### Crystals that contain cobalt: density, density of states near the Fermi level and mean nearest-neighbour distance

The table below holds density, density of states near the Fermi level and mean nearest-neighbour distance for 9 crystals that contain cobalt. All values were calculated with r2SCAN using VASP.

```
crystal            density (g/cm³)  DOS within 0.2 eV of the Fermi level (states/eV per atom)  mean nearest-neighbour distance (Å)
Co3RuSi3Ge (R3)               7.75                                                       0.37                                2.326
Al4CoNiRu2 (Cmmm)             7.12                                                       0.42                                2.516
Zr2CoSi2 (C2/m)               6.22                                                       0.67                                2.464
CoNi2W2Si4 (P3m1)             8.72                                                       0.29                                2.336
CoCu5 (P4/mmm)                9.14                                                       0.39                                2.489
Co4NiGe (P-6m2)               9.00                                                       0.97                                2.328
CoNiPdSi6 (Imm2)              5.31                                                       0.14                                2.326
Y3CoO6 (P-62m)                4.16                                                       0.56                                2.043
CoP (rock salt)               6.13                                                       0.76                                2.300
```

Range of density of states near the Fermi level: from 0.14 states/eV per atom for CoNiPdSi6 to 0.97 states/eV per atom for Co4NiGe. Density of states near the Fermi level versus mean nearest-neighbour distance: no discernible pattern. Calculations like these say nothing about whether each crystal can actually be made. Some of them exist only on paper.